Calculations with r2SCAN, performed in VASP, provide the formation energy and mean nearest-neighbour distance of the 17 crystals that contain molybdenum tabulated below.

| crystal | formation energy (eV/atom) | mean nearest-neighbour distance (Å) |
|---|---|---|
| W2MoSn6 (C222) | 0.45 | 2.90 |
| NbAl10Mo (R-3) | -0.27 | 2.71 |
| Mo2AsP (P-6m2) | -0.49 | 2.48 |
| Ni4WMo3S16 (C2) | -0.43 | 2.29 |
| Nb2Ru9Mo (P4/mmm) | -0.11 | 2.71 |
| TiVMoN3 (Imm2) | -1.13 | 2.07 |
| V4MoSi3 (I4/mcm) | -0.55 | 2.44 |
| PtWMo2 (Amm2) | -0.05 | 2.79 |
| CoMo (Pmma) | 0.17 | 2.57 |
| WMoSi2Ge2 (Cm) | -0.16 | 2.61 |
| TaWMoAs3 (Amm2) | -0.26 | 2.57 |
| HfMoS4 (Cmmm) | -1.03 | 2.43 |
| W3MoO12 (I4mm) | -2.25 | 1.82 |
| WMoN2 (Amm2) | -0.32 | 2.16 |
| ZrWMoN3 (Cmc2_1) | -0.81 | 2.18 |
| HfMoC2 (P-4m2) | -0.10 | 2.06 |
| WMoSi3Ge (Cm) | -0.27 | 2.60 |

Of all crystals listed, W2MoSn6 shows the highest formation energy (0.45 eV/atom). At the other end of the range stands W3MoO12, with -2.25 eV/atom. The data suggest that mean nearest-neighbour distance and formation energy are linked, in the sense that a higher formation energy is mostly found together with a larger mean nearest-neighbour distance. Against this tendency, Mo2AsP has a larger mean nearest-neighbour distance than HfMoC2 (2.48 Å and 2.06 Å) but a lower formation energy (-0.49 eV/atom and -0.10 eV/atom).